# Computed surface energy relative to the bulk and H2 and minimum direct gap across films that contain silicon

All values below come from r2SCAN calculations in GPAW and give the surface energy relative to the bulk and H2 and minimum direct gap of 7 films that contain silicon.

| crystal | crystal structure | film | surface energy against bulk and H2 (J/m²) | minimum direct gap (eV) |
|---|---|---|---|---|
| SiC(10-10) | wurtzite | 8.0 Å, H-capped | -0.01 | 3.7 |
| Si2GeSn(11-20) | P3m1 | 6.2 Å, H-capped | 0.21 | 2.6 |
| SiGe2(001) | C2/c | 6.5 Å, H-capped | 0.23 | 1.4 |
| Si3GeSn2(11-20) | P3m1 | 8.2 Å, H-capped | 0.01 | 1.2 |
| SiGe(0001) | P-6m2 | 19.4 Å, H-capped | 0.31 | 0.9 |
| Si3Sn(100) | P2/m | 11.4 Å, H-capped | 0.25 | 0.8 |
| SiSn(001) | Pmma | 12.2 Å, H-capped | 0.90 | 0.6 |

As a rule, where the surface energy relative to the bulk and H2 is higher, the minimum direct gap is smaller. Compare Si2GeSn(11-20) with Si3GeSn2(11-20): the surface energy relative to the bulk and H2 of Si2GeSn(11-20) is higher at 0.21 J/m² (against 0.01 J/m²), but its minimum direct gap of 2.6 eV is larger than the 1.2 eV of Si3GeSn2(11-20). The highest surface energy relative to the bulk and H2 belongs to SiSn(001) (0.90 J/m²), the lowest to SiC(10-10) (-0.01 J/m²).